Using GPAW with PBE, we obtained the density of states near the Fermi level, defect formation energy and maximum shift of a host atom of 10 gallium vacancies, listed in the table below.

| crystal | crystal structure | defect | DOS within 0.4 eV of the Fermi level (states/eV per atom) | defect formation energy (eV) | max. shift of a host atom (Å) |
|---|---|---|---|---|---|
| SrGa2H2 | P-3m1 | Ga vacancy, cell of 29 atoms | 0.17 | 2.108 | 0.4 |
| GaInSbAs | R3m | Ga vacancy, cell of 27 atoms | 0.31 | 1.967 | 0.6 |
| Ga2Ag | P4/mmm | Ga vacancy, cell of 23 atoms | 0.36 | 0.600 | 0.6 |
| Hf5Ga3 | P6_3/mcm | Ga vacancy, cell of 31 atoms | 0.83 | 3.197 | 0.1 |
| GaAs | NiAs type | Ga vacancy, cell of 35 atoms | 0.52 | 1.294 | 0.3 |
| Nb3Ga | Pm-3n | Ga vacancy, cell of 31 atoms | 1.30 | 3.036 | 0.0 |
| TaNbGa6 | C2/m | Ga vacancy (next to 8 Ga, 3 Nb and 1 Ta), cell of 23 atoms | 0.32 | 1.124 | 0.2 |
| Ga3AlAs4 | Pm-3m | Ga vacancy, cell of 31 atoms | 0.52 | 1.058 | 0.1 |
| YGa5Co | P4/mmm | Ga vacancy (12-fold site), cell of 27 atoms | 0.39 | 1.183 | 0.1 |
| CaGa2 | P6_3/mmc | Ga vacancy, cell of 23 atoms | 0.31 | 1.573 | 0.4 |

The table shows a tendency for the density of states near the Fermi level to drop as the maximum shift of a host atom rises. Compare the Ga vacancy in Ga2Ag and the Ga vacancy in SrGa2H2: the maximum shift of a host atom is 0.6 Å for the Ga vacancy in Ga2Ag and 0.4 Å for the Ga vacancy in SrGa2H2, while the density of states near the Fermi level is 0.36 states/eV per atom and 0.17 states/eV per atom. Against the tendency, the density of states near the Fermi level of the Ga vacancy in Ga2Ag is higher. The defects are neutral, and their energies are for atoms exchanged with the pure elements.